Listed below are the minimum direct gap, volume per atom and density of 10 crystals of three elements. The values were calculated with VASP at the PBE level.

```
crystal            minimum direct gap (eV)  volume per atom (Å³)  density (g/cm³)
TaAlFe2 (Heusler)                      0.3                12.877             10.3
Al3In5N8 (P3m1)                        0.3                13.965              5.7
CdSnO3 (Cm)                            0.4                13.289              7.0
Ga2InN3 (P6_3mc)                       0.5                13.171              6.2
Ba2HfS4 (I4/mmm)                       1.0                27.930              4.9
B2SbAs (R3m)                           1.3                16.209              5.6
Mg3Zn5Te8 (Pm)                         1.4                32.853              4.5
Mg4CdS5 (R3m)                          2.3                23.646              2.6
Al2B3N5 (Cm)                           3.0                 8.931              2.9
LiTaF6 (R-3)                           6.1                15.678              4.0
```

A broad inverse correlation between density and minimum direct gap is observed, with a higher density mostly going together with a smaller minimum direct gap. An exception is provided by LiTaF6 and Mg4CdS5: LiTaF6 has the higher density (4.0 g/cm³ against 2.6 g/cm³), yet its minimum direct gap is larger (6.1 eV against 2.3 eV).